### Lattice parameter a and effective electron mass of crystals of space group P-43m that contain chlorine, calculated

The table below lists lattice parameter a and effective electron mass for 10 crystals of space group P-43m that contain chlorine. All values were calculated with PBEsol in VASP 6.6.1.

```
crystal   a (Å)  electron mass (mₑ)
Ca4Cl5F3   6.27                0.61
Na3LiCl4   5.99                0.48
Ba4Cl5F3   6.91                0.46
Sr4Cl7F    6.81                0.42
Cu4ICl3    5.46                0.19
Cu3AgCl4   5.44                0.19
Cu4BrCl3   5.37                0.18
Cu4I3Cl    5.79                0.16
Cu4NCl     4.56                0.15
Cu4Br3Cl   5.52                0.14
```

The trend is positive. Crystals whose effective electron mass is larger usually show a larger lattice parameter a. Cu4BrCl3 and Cu4Br3Cl go against this. Cu4BrCl3 has the larger effective electron mass (0.18 mₑ against 0.14 mₑ), yet its lattice parameter a is smaller: 5.37 Å against 5.52 Å. Compare also Cu3AgCl4 with Cu4I3Cl. The effective electron mass is larger for Cu3AgCl4 (0.19 mₑ) than for Cu4I3Cl (0.16 mₑ). The lattice parameter a does not follow. It is smaller for Cu3AgCl4 (5.44 Å) than for Cu4I3Cl (5.79 Å). The lattice parameter a ranges from 4.56 Å for Cu4NCl to 6.91 Å for Ba4Cl5F3. Grouped by whether they contain fluorine: mean lattice parameter a is 6.66 Å for the 3 that do and 5.45 Å for those that do not.